### How crystals that contain nickel differ in elastic constant C33 and elastic constant C11

Calculations with PET-OMat-S in UPET 0.3.1 give the elastic constant C33 and elastic constant C11 of 17 crystals that contain nickel, collected in the table below.

```
crystal       structure  C33 (GPa)  C11 (GPa)
Co2NiPt3          P-3m1        368        298
Ni7CuC2          P4/mmm        340        296
Co2NiCu            P3m1        324        298
CoNiPd2            P3m1        291        268
Al6NiPt3           P3m1        278        231
Ni3Mo3SiGe2         P-6        273        305
NiPd5             P-3m1        266        241
FeNi2Pd          P4/mmm        231        238
Fe5Ni4Pt         P4/mmm        221        277
Ni2RuSi6         I4/mmm        196        207
Zn5NiO6            P3m1        176        179
Ni3Pt2Si3Ge2       P3m1        164        118
Sc3Al3Ga2Ni       P-62m        144        174
NiPtGe3            P3m1        108        121
LiLaNi            P-62m         73         62
LaNiAg            P-6m2         68         80
Cs2NiBrCl5         I4mm         17         19
```

Looking at elastic constant C33 alone, Co2NiPt3 leads with 368 GPa, and Cs2NiBrCl5 trails with 17 GPa. By and large, the higher the elastic constant C33, the higher the elastic constant C11. Not every pair fits. With an elastic constant C33 of 278 GPa, Al6NiPt3 is ahead of Fe5Ni4Pt at 221 GPa, but its elastic constant C11 of 231 GPa is lower than the 277 GPa of Fe5Ni4Pt. A further case is Ni7CuC2 set beside Ni3Mo3SiGe2. Here the higher elastic constant C33 belongs to Ni7CuC2, 340 GPa against 273 GPa, yet Ni7CuC2 comes out with an elastic constant C11 of 296 GPa, which is lower than the 305 GPa of Ni3Mo3SiGe2. The 3 crystals that contain cobalt have a mean elastic constant C33 of 328 GPa, the others one of 182 GPa.